The table below lists the electron affinity, effective electron mass, mean nearest-neighbour distance and effective hole mass of 10 sheets that contain selenium, all calculated with PBEsol in VASP 6.6.1.

```
crystal    electron affinity (eV)  electron mass (mₑ)  mean nearest-neighbour distance (Å)  hole mass (mₑ)
As2Se2S                     3.805                 0.8                               2.3301           0.381
PdSe2                       4.021                 0.6                               2.4048           1.029
Hf2SeS3                     5.190                 0.4                               2.5434           0.205
Hf2Se3S                     5.118                 0.3                               2.6001           0.174
HgSbSeS2                    4.803                 0.3                               2.4150           0.472
ZrHfSe4                     5.163                 0.3                               2.6579           0.161
GaIn3Se3S                   4.540                 0.2                               2.5335           0.293
Sb2SeS2                     4.375                 0.2                               2.5512           0.626
HgSbSe3                     4.960                 0.1                               2.5365           0.261
Bi4Sb2Se9                   5.057                 0.1                               2.8434           0.732
```

Of all crystals in the table, Hf2SeS3 has the largest electron affinity (5.190 eV) and As2Se2S the smallest electron affinity (3.805 eV). There is a rough trend that the mean nearest-neighbour distance is larger where the electron affinity is larger. Hf2SeS3 and Bi4Sb2Se9 go the other way. Although the electron affinity of Hf2SeS3 (5.190 eV) is larger than that of Bi4Sb2Se9 (5.057 eV), the mean nearest-neighbour distance of Hf2SeS3 (2.5434 Å) is smaller than that of Bi4Sb2Se9 (2.8434 Å). HgSbSeS2 and Sb2SeS2 are a further case. With an electron affinity of 4.803 eV against 4.375 eV, HgSbSeS2 has the larger electron affinity, and still its mean nearest-neighbour distance is smaller: 2.4150 Å for HgSbSeS2, 2.5512 Å for Sb2SeS2. The mean electron affinity is 5.157 eV for the 3 crystals that contain hafnium and 4.509 eV for all other crystals in the table.